# Table of work function and mean nearest-neighbour distance for films that contain carbon

The following work function and mean nearest-neighbour distance of 10 films that contain carbon come from calculations I ran in Quantum ESPRESSO with PBE.

```
crystal           crystal structure                    film  work function (eV)  mean nearest-neighbour distance (Å)
Ta2WCN2(010)                   Amm2                  13.8 Å               4.429                               2.0471
TaMoCN(11-20)                  P3m1                   4.4 Å               4.048                               2.1012
Zr2AlInC2N2(110)                  –  9 Å, Al at the surface               3.950                               2.1495
TiC(110)                  rock salt                  15.3 Å               3.928                               2.1242
Ti4C3N(11-20)                  R-3m                   7.6 Å               3.868                               2.0770
Hf3CN2(10-10)                 P-3m1                   8.4 Å               3.861                               2.1423
ZrC(001)                  rock salt                   7.1 Å               3.822                               2.2956
NbSiC2(11-20)                P6_3mc                   6.4 Å               3.762                               1.8918
Ti2C(001)                     Fd-3m                   4.3 Å               3.755                               2.0928
Nb6C5(110)                     C2/m                  13.6 Å               3.343                               2.1094
```

Of all entries, Ta2WCN2(010) shows the largest work function (4.429 eV) and Nb6C5(110) the smallest (3.343 eV). For these crystals, mean nearest-neighbour distance and work function appear unrelated.